Here are 16 point defects in crystals that contain boron together with their density of states near the Fermi level and change in volume per atom. These values are calculated, not measured: the method is r2SCAN, and the program is VASP.

| crystal | crystal structure | defect | DOS within 0.4 eV of the Fermi level (states/eV per atom) | change in volume (%) |
|---|---|---|---|---|
| VB2 | P6/mmm | 12.5% W | 0.4 | 1.723 |
| LaAl2Ru2B | P4/mmm | 25% C | 0.4 | −0.750 |
| LaB6 | Pm-3m | Zr-doped, cell of 56 atoms | 0.1 | −0.420 |
| Al3B5As8 | Cm | 20% Si | 0.1 | 5.131 |
| AlB2 | P6/mmm | P-doped, cell of 72 atoms | 0.1 | 2.507 |
| YB2C2 | P4/mbm | Cl-doped, cell of 40 atoms | 0.1 | 4.355 |
| WB2 | P6_3/mmc | 12.5% C | 0.4 | 0.165 |
| ReB2 | P6_3/mmc | 25% Mo | 0.3 | 0.985 |
| NaPt3B | P6/mmm | 25% Se | 0.3 | 6.362 |
| MoB2 | P6/mmm | 25% Nb | 0.4 | 1.311 |
| Ni2B | I4/mcm | 12.5% Ga | 0.7 | 5.250 |
| KB6 | Pm-3m | S-doped, cell of 28 atoms | 0.1 | 2.640 |
| Ta5B6 | Cmmm | 16.7% N | 0.3 | 3.329 |
| YB6 | Pm-3m | La-doped, cell of 56 atoms | 0.1 | 0.593 |
| Mo5B6 | Cmmm | 10% V | 0.4 | −1.146 |
| YB2 | P6/mmm | 6.25% C | 0.3 | −1.676 |

The largest change in volume per atom in the table belongs to NaPt3B with 25% Se (6.362 %). The smallest belongs to YB2 with 6.25% C (−1.676 %). If we sort the crystals by density of states near the Fermi level, the change in volume per atom values come out in no recognisable order.